Below are the change in volume per atom and distance to the site's neighbours of 8 point defects in crystals that contain antimony, all computed with PBEsol+D3 using SIESTA.

| crystal | crystal structure | defect | change in volume (%) | mean distance to neighbours (Å) |
|---|---|---|---|---|
| NaCdSb | Pnma | 12.5% Te | 0.17 | 3.181 |
| Li3LaSbP | P3m1 | 8.33% Mg | -0.10 | 2.889 |
| GaIn3SbAs3 | Pmm2 | 8.33% Te, +1% biaxial strain in the (001) plane | 1.44 | 2.832 |
| GaInSb2 | P-4m2 | 25% Cd | -1.37 | 2.736 |
| Ga3SbAs2 | P3m1 | 5.56% Sn | 2.05 | 2.728 |
| Al2Ga5Sb4As3 | R3m | 25% Te | 1.63 | 2.710 |
| Ga3InSb4 | Amm2 | 6.25% Sn | -0.06 | 2.668 |
| Al2Ga3Sb4As | Imm2 | 25% Se | -3.26 | 2.522 |

Across these crystals, distance to the site's neighbours and change in volume per atom do not follow each other in any clear way.